Effective electron mass and band gap for a set of crystals that contain silver

I calculated the effective electron mass and band gap of 9 crystals that contain silver with LDA in GPAW, and the results are in the table below. These results don't settle whether the crystals can be made. Some of them exist only on paper.

```json
[
  {"crystal": "AlGaAg2Te4", "structure": "I-4", "electron mass (mₑ)": 0.07, "band gap (eV)": 0.7},
  {"crystal": "LiGa2AgSe4", "structure": "I-4", "electron mass (mₑ)": 0.13, "band gap (eV)": 1.2},
  {"crystal": "Ag2HgI4", "structure": "P-42m", "electron mass (mₑ)": 0.17, "band gap (eV)": 0.9},
  {"crystal": "LiAl2AgSe4", "structure": "I-4", "electron mass (mₑ)": 0.18, "band gap (eV)": 2.0},
  {"crystal": "Mg2GaAgS4", "structure": "I-42m", "electron mass (mₑ)": 0.21, "band gap (eV)": 2.0},
  {"crystal": "NaAg2PS4", "structure": "P-42_1m", "electron mass (mₑ)": 0.24, "band gap (eV)": 1.3},
  {"crystal": "YInAg2S4", "structure": "I-4", "electron mass (mₑ)": 0.26, "band gap (eV)": 1.3},
  {"crystal": "LiAl2AgS4", "structure": "I-4", "electron mass (mₑ)": 0.30, "band gap (eV)": 2.7},
  {"crystal": "LuAgO2", "structure": "R-3m", "electron mass (mₑ)": 0.53, "band gap (eV)": 2.3}
]
```

As a rule, a larger band gap goes with a larger effective electron mass in this table, with some exceptions. This does not hold for LiAl2AgSe4 and NaAg2PS4. Although LiAl2AgSe4 has a larger band gap, 2.0 eV against 1.3 eV, its effective electron mass of 0.18 mₑ is smaller than the 0.24 mₑ of NaAg2PS4. The band gap ranges from 0.7 eV for AlGaAg2Te4 to 2.7 eV for LiAl2AgS4.